We run UPET with PET-OMat-S+D3(BJ) on 8 crystals that contain magnesium and report their calculated Debye temperature and Young's modulus in the table. The formula alone fixes the mean atomic mass, so the calculations do not affect it.

| crystal | elastic Debye temperature (K) | mean atomic mass (u) | Young's modulus (GPa) |
|---|---|---|---|
| Mg3P2 (P-3m1) | 467.78 | 26.97 | 86 |
| MgZn3Be2Se6 (P31m) | 303.32 | 59.36 | 77 |
| Mg2PI (R-3m) | 326.94 | 51.62 | 74 |
| Mg3As2 (P-3m1) | 337.20 | 44.55 | 72 |
| MgCdPb2P4 (I-4) | 220.91 | 84.38 | 55 |
| Mg3Sb2 (P-3m1) | 244.67 | 63.29 | 51 |
| Mg3Bi2 (P-3m1) | 175.43 | 98.17 | 40 |
| Mg4Te3Se (P-43m) | 182.90 | 69.87 | 30 |

A higher Debye temperature tends to go with a lower mean atomic mass in this set. One exception involves MgCdPb2P4 and Mg4Te3Se. The Debye temperature of MgCdPb2P4 is higher (220.91 K against 182.90 K), but its mean atomic mass is higher (84.38 u against 69.87 u). The Debye temperature ranges from 175.43 K for Mg3Bi2 to 467.78 K for Mg3P2.